Listed here are 12 crystals that contain lithium with their elastic constant C12, maximum zone-centre phonon frequency without LO shift, elastic constant C11 and density. I obtained every value from MACE-MPA-0 calculations run in MACE.

```
crystal,C12 (GPa),"max. phonon at Γ, no LO shift (cm⁻¹)",C11 (GPa),density (g/cm³)
LiFeO2 (R3m),109.6,511.5,233.13,3.9
LiGaC (P6_3/mmc),186.7,600.8,216.83,3.8
Li2TiWO6 (R3),54.0,889.3,195.32,5.4
Li2VBiO6 (P4/m),117.5,795.3,177.92,5.2
Li2MnCoP2 (P-4m2),50.6,357.2,148.91,3.9
Li4In2CoCu (R3m),27.5,384.0,97.84,5.1
Li4Au2SnPb (R3m),35.8,312.4,95.07,8.6
Li4CdAu2Sn (R3m),37.0,339.4,94.76,7.8
LiGa3As2Se2 (P-4m2),15.3,350.4,92.64,4.6
Li2InCu (F-43m),33.4,372.9,62.81,5.0
Li2GaInS4 (I-4),27.2,368.8,59.45,3.1
LiInTe2 (P3m1),20.1,373.6,39.04,4.6
```

I find the largest value of elastic constant C11 for LiFeO2, 233.13 GPa, and the smallest for LiInTe2, 39.04 GPa. Crystals with a higher elastic constant C12 mostly have a higher elastic constant C11 as well.

Li4CdAu2Sn and Li4In2CoCu go against this: Li4CdAu2Sn has the higher elastic constant C12 of the two (37.0 GPa against 27.5 GPa), yet its elastic constant C11 is lower (94.76 GPa against 97.84 GPa). Another case I noted: the elastic constant C12 of Li2GaInS4 is higher than that of LiGa3As2Se2 (27.2 GPa and 15.3 GPa), while its elastic constant C11, at 59.45 GPa, is lower than the 92.64 GPa I obtained for LiGa3As2Se2.